**Table of formation energy, mean nearest-neighbour distance, density and density of states near the Fermi level for crystals of space group I4/mmm**

Each row is one of 14 crystals of space group I4/mmm. The columns give the formation energy, mean nearest-neighbour distance, density and density of states near the Fermi level. These were calculated in VASP 6.6.1 with BEEF-vdW.

```
crystal     formation energy (eV/atom)  mean nearest-neighbour distance (Å)  density (g/cm³)  DOS within 0.2 eV of the Fermi level (states/eV per atom)
As2SeO2                          -0.46                                2.328             5.77                                                        0.1
P2SeO2                           -0.14                                2.220             4.37                                                        0.1
Al4Co2RhRu                       -0.75                                2.529             7.04                                                        0.3
Ca2NbO4                          -2.84                                2.081             4.04                                                        0.4
NbPb2O4                          -1.75                                2.174             8.66                                                        0.4
Al4Co2AgRu                       -0.45                                2.507             6.80                                                        0.4
Ba2NbO4                          -2.86                                2.254             6.19                                                        0.4
Ti3Cu4                           -0.11                                2.613             6.63                                                        0.5
Ti3Al4                           -0.21                                2.781             3.66                                                        0.8
Ta2Ru                            -0.30                                2.774            15.24                                                        0.9
Nb2Ru                            -0.20                                2.777             9.46                                                        1.0
Fe2PdPt5                         -0.18                                2.778            16.34                                                        1.1
Ru8W                              0.08                                2.703            12.87                                                        1.2
Ni8W                             -0.06                                2.524            10.50                                                        1.3
```

The density and the density of states near the Fermi level tend to rise together. A higher density mostly goes with a higher density of states near the Fermi level. One exception is Al4Co2RhRu. It has a higher density than Ti3Al4 (7.04 g/cm³ against 3.66 g/cm³), but a lower density of states near the Fermi level (0.3 states/eV per atom against 0.8 states/eV per atom). Mean density of states near the Fermi level of the 5 crystals that contain oxygen: 0.3 states/eV per atom. Mean density of states near the Fermi level of the others: 0.8 states/eV per atom.